Below are the maximum atomic spin moment and band gap on the k-point mesh of 8 crystals that contain oxygen. We calculated them with r2SCAN, using VASP 6.6.1. Before these calculations, each crystal structure had been relaxed with PBE+U. A gap below 0.1 eV counts as zero. Unlike the other values, the mean atomic mass is simply worked out from the formula.

\begin{tabular}{lrrrr}
\hline
crystal & structure & mean atomic mass (u) & max. spin moment of an atom (μB) & gap on the k-point mesh (eV) \\
\hline
BaCr2Fe2O7 & R32 & 38.8 & 3.9 & 1.22 \\
LaMn2PbO6 & R32 & 55.2 & 3.4 & 0.00 \\
K3CoGe2O7 & C2/c & 33.3 & 3.0 & 0.81 \\
Na2Mn3O7 & P-1 & 26.9 & 2.9 & 1.82 \\
Ba2CrCoO5 & Ima2 & 51.7 & 2.5 & 0.67 \\
RbVSiO4 & Pna2\_1 & 32.6 & 1.8 & 1.65 \\
BaVO3 & P1 & 47.3 & 1.7 & 0.23 \\
CsNaNiO2 & C2/m & 49.3 & 1.4 & 0.78 \\
\hline
\end{tabular}

Na2Mn3O7 has the largest band gap on the k-point mesh in the table, at 1.82 eV. LaMn2PbO6 has the smallest band gap on the k-point mesh, at 0.00 eV. Here mean atomic mass and band gap on the k-point mesh mostly move in opposite directions. A higher mean atomic mass usually comes with a smaller band gap on the k-point mesh. BaCr2Fe2O7 and K3CoGe2O7 break the pattern. With 38.8 u against 33.3 u, BaCr2Fe2O7 has the higher mean atomic mass. Its band gap on the k-point mesh of 1.22 eV is larger than the 0.81 eV of K3CoGe2O7.